# Calculated minimum direct gaps of crystals that contain phosphorus

For 13 crystals that contain phosphorus, the table gives the minimum direct gaps as calculated with PBE. The calculations were run in GPAW. Before these calculations, the structures had been relaxed with a different method, PBEsol. The mean atomic mass in the table is not a result of the calculations. It follows directly from the chemical formula.

| crystal | minimum direct gap (eV) | mean atomic mass (u) |
|---|---|---|
| GaIn5As3P3 (Cm) | 0.23 | 80.13 |
| Ga3As2P (P3m1) | 0.87 | 65.00 |
| Ga5As3P2 (Imm2) | 1.04 | 63.53 |
| AlGaSbP (P3m1) | 0.27 | 62.36 |
| AlGaIn4P6 (Cm) | 1.06 | 61.82 |
| Al2Ga4As5P (P3m1) | 0.84 | 61.54 |
| AlGa3As3P (Pm) | 0.97 | 61.49 |
| AlIn2P3 (P3m1) | 1.25 | 58.26 |
| Al2GaAs2P (P3m1) | 1.44 | 50.75 |
| AlGaInP3 (Cm) | 1.70 | 50.74 |
| LuPO4 (P2_1/c) | 5.83 | 44.99 |
| Al2GaAsP2 (Imm2) | 1.57 | 43.43 |
| ZnSiP2 (I-42d) | 1.28 | 38.85 |

- In this table, a larger minimum direct gap mostly goes along with a lower mean atomic mass.
- Al2Ga4As5P and Ga5As3P2 are one counterexample. The minimum direct gap of Ga5As3P2 (1.04 eV) is larger than that of Al2Ga4As5P (0.84 eV), but the mean atomic mass of Ga5As3P2 (63.53 u) is higher than that of Al2Ga4As5P (61.54 u).
- The largest minimum direct gap in the table belongs to LuPO4 (5.83 eV), and the smallest to GaIn5As3P3 (0.23 eV).
- Taken together, the 10 crystals in the table that contain gallium have a mean minimum direct gap of 1.00 eV. For the other crystals, the mean is 2.79 eV.

The calculations describe the crystals as given, but they do not establish that all of them can be made. Some have so far existed only on paper.